**Calculated minimum optical phonon frequency, maximum zone-centre phonon frequency without LO shift, transverse speed of sound and Poisson's ratio for crystals of space group Pmm2 that contain tellurium**

Each row of the table is one of 15 crystals of space group Pmm2 that contain tellurium. The columns hold minimum optical phonon frequency, maximum zone-centre phonon frequency without LO shift, transverse speed of sound and Poisson's ratio. These were obtained from calculations with Stillinger-Weber in LAMMPS.

| crystal | min. optical phonon at Γ (cm⁻¹) | max. phonon at Γ, no LO shift (cm⁻¹) | transverse speed of sound (km/s) | Poisson's ratio |
|---|---|---|---|---|
| Zn6Te2SeS3 | 43.31 | 440.1 | 2.5 | 0.342 |
| Zn4Te2SeS | 70.42 | 419.0 | 2.5 | 0.323 |
| Cd6Te2SeS3 | 42.79 | 371.5 | 2.3 | 0.264 |
| CdHgTeS | 78.54 | 348.3 | 1.8 | 0.315 |
| Cd4Te3S | 58.51 | 346.2 | 2.0 | 0.287 |
| Cd8Te6SeS | 31.71 | 344.5 | 2.0 | 0.288 |
| Zn4Te3Se | 62.89 | 308.3 | 2.1 | 0.322 |
| ZnHgTeSe | 79.29 | 302.4 | 1.7 | 0.337 |
| ZnCdTeSe | 97.14 | 301.6 | 2.1 | 0.299 |
| Zn3CdTe3Se | 60.82 | 299.5 | 2.0 | 0.314 |
| ZnCdHg2Te4 | 41.13 | 257.0 | 1.6 | 0.332 |
| Cd3HgTe2Se2 | 47.46 | 245.0 | 1.8 | 0.298 |
| Cd8Te7Se | 49.91 | 229.8 | 1.9 | 0.294 |
| Hg4TeSe3 | 41.88 | 213.1 | 1.4 | 0.342 |
| Hg8Te7Se | 35.97 | 199.5 | 1.4 | 0.347 |

Of the crystals in the table, 6 contain mercury. Their mean transverse speed of sound is 1.6 km/s. For the rest the mean is 2.2 km/s. The maximum zone-centre phonon frequency without LO shift and the transverse speed of sound mostly rise together. Where the maximum zone-centre phonon frequency without LO shift is higher, the transverse speed of sound is usually higher too. CdHgTeS and ZnCdTeSe are an example of an exception. Although the maximum zone-centre phonon frequency without LO shift of CdHgTeS is higher, at 348.3 cm⁻¹ against 301.6 cm⁻¹, its transverse speed of sound is lower, at 1.8 km/s against 2.1 km/s. Another exception is ZnHgTeSe compared with Cd8Te7Se. ZnHgTeSe has the higher maximum zone-centre phonon frequency without LO shift, at 302.4 cm⁻¹ against 229.8 cm⁻¹. Its transverse speed of sound is nonetheless lower, at 1.7 km/s against 1.9 km/s.